**A table of maximum atomic spin moment, density of states near the Fermi level and work function for films with (001) faces**

Using VASP 6.6.1 with PBEsol, the maximum atomic spin moment, density of states near the Fermi level and work function were calculated for 20 films with (001) faces, and the table below gives the values.

| crystal | crystal structure | film | max. spin moment of an atom (μB) | DOS within 0.2 eV of the Fermi level (states/eV per atom) | work function (eV) |
|---|---|---|---|---|---|
| Co2Ir3(001) | – | 10 Å, Co at the surface | 1.803 | 1.34 | 4.49 |
| SmS(001) | rock salt | 5.7 Å | 5.540 | 4.28 | 2.46 |
| CrAl2FeGe2(001) | P-4m2 | 23.0 Å | 1.910 | 0.54 | 4.48 |
| Fe5B3P2(001) | – | 7 Å, P at the surface | 1.448 | 0.64 | 4.98 |
| CeTe(001) | rock salt | 6.2 Å | 0.992 | 3.87 | 3.31 |
| CrB(001) | Cmcm | 8.7 Å | 1.272 | 0.76 | 4.82 |
| FeMoSi2(001) | P2_1 | 4.7 Å | 1.766 | 0.90 | 4.00 |
| GdN(001) | rock salt | 4.9 Å | 6.797 | 0.02 | 2.35 |
| CoPt(001) | P2/m | 6.5 Å | 1.919 | 1.18 | 5.44 |
| AlGaCo(001) | – | 8 Å, Ga at the surface | 0.909 | 0.56 | 4.07 |
| Ni5Pd(001) | P2/m | 6.1 Å | 0.744 | 1.91 | 5.16 |
| Co2Ni3(001) | Immm | 12.2 Å | 1.871 | 1.25 | 4.52 |
| TiAl2Ru2(001) | – | 14 Å, Ti at the surface | 0.207 | 0.60 | 3.70 |
| GdY2P3(001) | – | 8 Å, Y at the surface | 6.796 | 0.09 | 3.90 |
| LiCu2F5(001) | Cmcm | 9.7 Å | 0.731 | 0.27 | 7.45 |
| Co4Ni(001) | Immm | 18.3 Å | 1.800 | 1.17 | 4.46 |
| Ti3O5(001) | Cmcm | 14.9 Å | 0.000 | 0.50 | 3.22 |
| Li2TiNiO4(001) | – | 8 Å, Ni at the surface | 1.055 | 0.30 | 4.40 |
| FeCoMoB4(001) | – | 12 Å, Co at the surface | 0.776 | 0.57 | 5.19 |
| Mn2Fe3(001) | C2/m | 4.4 Å | 3.319 | 1.29 | 3.97 |

GdN(001) has the largest maximum atomic spin moment in the table, 6.797 μB, and Ti3O5(001) the smallest maximum atomic spin moment, 0.000 μB. Judging from these values, maximum atomic spin moment and work function are not related in any evident manner. Ni5Pd(001) and LiCu2F5(001) have nearly the same maximum atomic spin moment, 0.744 μB and 0.731 μB, but clearly different work function, 5.16 eV and 7.45 eV. A mean maximum atomic spin moment of 0.421 μB is found for the 3 crystals that contain titanium, compared with 2.376 μB for the others.